**Films that contain nitrogen: surface energy and mean nearest-neighbour distance**

The table lists the surface energy and mean nearest-neighbour distance of 9 films that contain nitrogen, calculated with SevenNet-l3i5+D3(BJ) in SevenNet.

| crystal | crystal structure | film | surface energy (J/m²) | mean nearest-neighbour distance (Å) |
|---|---|---|---|---|
| Ga3AlN4(010) | Cm | 6.4 Å | 2.139 | 1.8696 |
| AlCuNCl(11-20) | P3m1 | 9.7 Å | 1.079 | 1.9695 |
| Os2P2NCl(010) | Pc | 11.2 Å | 0.348 | 2.0763 |
| InN(11-20) | wurtzite | 9.0 Å | 1.513 | 2.1302 |
| AlN(110) | zinc blende | 6.2 Å | 2.693 | 1.8302 |
| ZnGeN2(11-20) | R3m | 9.7 Å | 1.508 | 1.8587 |
| Al5GaN6(10-10) | P31m | 4.7 Å | 2.739 | 1.8384 |
| AlGa2N3(11-20) | P3m1 | 7.9 Å | 2.281 | 1.8804 |
| WN2(11-20) | P-6m2 | 4.3 Å | 2.628 | 1.5617 |

A larger mean nearest-neighbour distance mostly goes with a lower surface energy. InN(11-20) has a larger mean nearest-neighbour distance than AlCuNCl(11-20) (2.1302 Å against 1.9695 Å). Its surface energy, at 1.513 J/m², is nevertheless higher than the 1.079 J/m² of AlCuNCl(11-20).